Band gap and formation energy across a set of crystals of 5 elements

For 7 crystals of 5 elements, we calculated the band gap and formation energy with r2SCAN in VASP, and the results are listed in the table. The mean atomic mass follows from the formula of each crystal and was not calculated.

<table>
<tr><th>crystal</th><th>structure</th><th>mean atomic mass (u)</th><th>band gap (eV)</th><th>formation energy (eV/atom)</th></tr>
<tr><td>CsSnIBrCl</td><td>Pmmm</td><td>99</td><td>0.493</td><td>-1.409</td></tr>
<tr><td>Al3In3Sb2AsP3</td><td>Amm2</td><td>70</td><td>0.193</td><td>-0.397</td></tr>
<tr><td>BaNaHfBiO6</td><td>P4_2/mmc</td><td>64</td><td>1.898</td><td>-2.482</td></tr>
<tr><td>Al2GaIn5Sb2N6</td><td>Pm</td><td>64</td><td>0.000</td><td>-0.388</td></tr>
<tr><td>Al4Ga2In2As5N3</td><td>Pm</td><td>56</td><td>0.000</td><td>-0.432</td></tr>
<tr><td>BaSrZrSnO6</td><td>P4_2/mmc</td><td>53</td><td>5.024</td><td>-3.082</td></tr>
<tr><td>YSc8Ga2BiN12</td><td>C2/m</td><td>40</td><td>0.000</td><td>-1.470</td></tr>
</table>

If we sort the table by formation energy, Al2GaIn5Sb2N6 comes out on top with -0.388 eV/atom and BaSrZrSnO6 at the bottom with -3.082 eV/atom. A larger band gap usually goes with a lower formation energy in this table. This is a tendency, and it has exceptions.

The tendency does not hold everywhere. Take Al3In3Sb2AsP3 and YSc8Ga2BiN12: Al3In3Sb2AsP3 has the larger band gap, 0.193 eV against 0.000 eV, but its formation energy of -0.397 eV/atom is higher than the -1.470 eV/atom of YSc8Ga2BiN12. Averaged over the 3 crystals that contain indium, the formation energy is -0.406 eV/atom, compared with -2.111 eV/atom for the remaining ones.